### Calculated density of states near the Fermi level and work function of films with (110) faces

The table lists the density of states near the Fermi level and work function of 12 films with (110) faces, calculated with r2SCAN+rVV10 in VASP. These calculations used structures relaxed in advance with r2SCAN.

```
crystal        crystal structure    film  DOS within 0.2 eV of the Fermi level (states/eV per atom)  work function (eV)
Ir(110)                      fcc   8.1 Å                                                       1.15                 5.0
FeSi(110)              CsCl type   5.8 Å                                                       0.65                 5.0
WAs(110)                  I4_1md   4.7 Å                                                       0.41                 5.0
FeSi2(110)              fluorite   3.8 Å                                                       0.42                 4.8
Cr2In(110)                I4/mmm  10.6 Å                                                       0.86                 4.7
ZnNi(110)                 P4/mmm   9.4 Å                                                       0.45                 4.6
PtSn4(110)                  Ccce   5.6 Å                                                       0.38                 4.5
WSi2(110)                 I4/mmm   4.5 Å                                                       0.62                 4.4
TiAlNi2(110)             Heusler   4.1 Å                                                       1.02                 4.4
LiRh2As(110)             Heusler   6.2 Å                                                       0.42                 3.9
SrPd2BiP(110)               I4mm   6.6 Å                                                       0.37                 3.6
ScS(110)               rock salt   3.6 Å                                                       0.91                 3.0
```

For these crystals, the work function and the density of states near the Fermi level appear unrelated.